This entry collects density, formation energy, band gap and volume per atom for 9 crystals of four elements. None of the values is measured: I calculated all of them in the unnamed code with PBE.

```
crystal     structure  density (g/cm³)  formation energy (eV/atom)  band gap (eV)  volume per atom (Å³)
CaMg2HgTe4        R3m            5.728                      -0.764          0.000                  29.0
Na4Cd2CS2      P4/mmm            3.402                      -0.077          0.000                  21.3
LiTi4CuAg2       P4mm            5.926                      -0.049          0.000                  16.7
NaCaAsO4         Pnma            3.241                      -2.104          3.702                  14.8
SrZr3Pb2O9     P4/mmm            6.964                      -2.697          2.659                  14.6
ZnCoPdPt         Pmm2           12.591                      -0.235          0.000                  14.0
KYHf2O6         Fm-3m            6.910                      -2.977          2.596                  14.0
VWMoSi6          Fmm2            6.878                      -0.420          0.000                  13.4
Zr2HfSnO8       I-42m            7.230                      -2.920          3.633                  11.6
```

- No crystal here exceeds the density of ZnCoPdPt, which is 12.591 g/cm³, and none falls below that of NaCaAsO4, which is 3.241 g/cm³.
- I see a general tendency for the volume per atom to be smaller in crystals whose density is higher.
- CaMg2HgTe4 has a higher density than NaCaAsO4 (5.728 g/cm³ against 3.241 g/cm³), yet its volume per atom is larger: 29.0 Å³ against 14.8 Å³.
- I attribute the higher density of CaMg2HgTe4 entirely to atomic mass. Its atoms average 99.96 u, while those of NaCaAsO4 average 28.86 u, so CaMg2HgTe4 is denser even with more volume per atom.